Values of density and volume per atom for 19 crystals of 5 elements are given below. They were calculated with CP2K 2026.2 at the LDA level. The mean atomic mass is not a calculated result. It follows from the formula.

| crystal | density (g/cm³) | volume per atom (Å³) | mean atomic mass (u) |
|---|---|---|---|
| Al3GaInBN6 (Cm) | 4.83 | 10.32 | 30.03 |
| ScInSiGeO7 (P1) | 4.74 | 11.86 | 33.86 |
| Si2GeSn2CN8 (Pm) | 5.09 | 11.42 | 35.02 |
| ScInSiSnO7 (P1) | 5.01 | 12.62 | 38.05 |
| Al2Ga3InAs3N3 (P31m) | 5.37 | 16.60 | 53.73 |
| Y6AlGaCd2S14 (P3) | 4.55 | 19.81 | 54.33 |
| AlGaIn2AsN3 (Pm) | 6.01 | 15.30 | 55.41 |
| AlGa2InAsP3 (Cm) | 4.32 | 21.57 | 56.14 |
| MgZn2CdSe3S (Cm) | 4.76 | 23.39 | 67.06 |
| CsRbScTlCl6 (F-43m) | 3.69 | 30.65 | 68.04 |
| Ge2Sn2TeSe3S4 (P3m1) | 5.53 | 21.93 | 72.95 |
| TiSn3Te3SeS4 (Cm) | 5.31 | 25.93 | 82.83 |
| Zn2CdHgSe2S2 (P3m1) | 5.98 | 23.12 | 83.23 |
| AlGaCuAgTe4 (I-4) | 5.79 | 27.91 | 97.32 |
| CuAgHgSnSe4 (I-4) | 6.69 | 25.04 | 100.83 |
| Bi2Sb2TeSe2S3 (Cm) | 6.71 | 25.82 | 104.32 |
| Ge2BiSbTe2Se3 (Cm) | 6.56 | 27.25 | 107.57 |
| Sn2Pb2TeSeS2 (P4/mmm) | 7.23 | 26.47 | 115.31 |
| MgZnCdHg3Te6 (P1) | 6.69 | 32.48 | 130.79 |

The largest volume per atom is found for MgZnCdHg3Te6, with 32.48 Å³. The smallest is found for Al3GaInBN6, with 10.32 Å³. A larger volume per atom tends to go with a higher mean atomic mass. This is a tendency, not a strict rule. Compare CsRbScTlCl6 with CuAgHgSnSe4. The volume per atom is 30.65 Å³ for CsRbScTlCl6 and 25.04 Å³ for CuAgHgSnSe4. The mean atomic mass is 68.04 u for CsRbScTlCl6 and 100.83 u for CuAgHgSnSe4, so CsRbScTlCl6 has the lower mean atomic mass despite its larger volume per atom. Of the crystals listed, 3 contain silicon. Their mean volume per atom is 11.97 Å³, against 23.35 Å³ for the others. The calculated volumes are from LDA. They are usually slightly smaller than measured, so the densities are slightly high.